# Data: lattice parameter c and volume per atom of crystals with the rutile structure that contain sulfur

Calculated lattice parameter c and volume per atom of 8 crystals with the rutile structure that contain sulfur are given below. Method: r2SCAN. Program: VASP 6.6.1. The mean atomic mass is not a calculated result. It follows from the formula.

| crystal | c (Å) | volume per atom (Å³) | mean atomic mass (u) |
|---|---|---|---|
| TiS2 | 3.43 | 19.6 | 37 |
| OsS2 | 3.68 | 17.4 | 85 |
| VS2 | 3.20 | 17.4 | 38 |
| IrS2 | 3.70 | 17.7 | 85 |
| RuS2 | 3.65 | 17.3 | 55 |
| SiS2 | 3.29 | 17.7 | 31 |
| MoS2 | 3.25 | 18.5 | 53 |
| PbS2 | 3.96 | 26.6 | 90 |

Mean atomic mass and lattice parameter c tend to rise together: where mean atomic mass is higher, lattice parameter c is mostly larger. The tendency does not hold for VS2 and SiS2. Although the mean atomic mass of VS2 (38 u) is higher than that of SiS2 (31 u), its lattice parameter c (3.20 Å) is smaller than that of SiS2 (3.29 Å). The lattice parameter c of PbS2, 3.96 Å, is the largest in the table. That of VS2, 3.20 Å, is the smallest.